# Worked example: density, band gap and mean nearest-neighbour distance of crystals that contain gallium

In the table that follows, each of 12 crystals that contain gallium is listed with its density, band gap and mean nearest-neighbour distance, as calculated in VASP with r2SCAN.

| crystal | structure | density (g/cm³) | band gap (eV) | mean nearest-neighbour distance (Å) |
|---|---|---|---|---|
| GaPt6Sb | P4/mmm | 17.904 | 0.00 | 2.78 |
| Ga3BAs4 | P-43m | 5.324 | 0.80 | 2.26 |
| Ta4GaTe4Se4 | F-43m | 8.162 | 0.00 | 2.56 |
| AlGaIn2N4 | Ama2 | 6.050 | 1.22 | 1.96 |
| AlGaIn2As3P | Cm | 4.869 | 0.94 | 2.47 |
| Al5GaSb6 | Pmm2 | 4.395 | 1.26 | 2.67 |
| Nb2GaInO8 | P2 | 6.055 | 3.64 | 1.94 |
| GaSe | I4/mcm | 5.192 | 0.28 | 2.60 |
| Zn2Ga5Ge | P3m1 | 5.783 | 0.00 | 2.54 |
| Ga2AsBr | Pmn2_1 | 4.274 | 1.05 | 2.46 |
| ThGaRh | P-62m | 11.018 | 0.00 | 2.80 |
| GaIn5Sb6 | P3m1 | 5.558 | 0.00 | 2.79 |

The crystals AlGaIn2N4 and Nb2GaInO8 have nearly the same mean nearest-neighbour distance, 1.96 Å and 1.94 Å, yet their band gap differs clearly: 1.22 eV against 3.64 eV. There is a general tendency for the band gap to be smaller in crystals whose mean nearest-neighbour distance is larger, even if not every pair follows it.

One exception is Al5GaSb6 compared with Ga3BAs4. Its mean nearest-neighbour distance of 2.67 Å exceeds the 2.26 Å of Ga3BAs4, while its band gap of 1.26 eV is larger than the 0.80 eV of Ga3BAs4. Likewise, GaSe has a larger mean nearest-neighbour distance than Zn2Ga5Ge (2.60 Å versus 2.54 Å), but its band gap is larger, with 0.28 eV for GaSe compared with 0.00 eV for Zn2Ga5Ge.

Calculations of this kind do not show whether all of these crystals can actually be made, and some of them exist only on paper.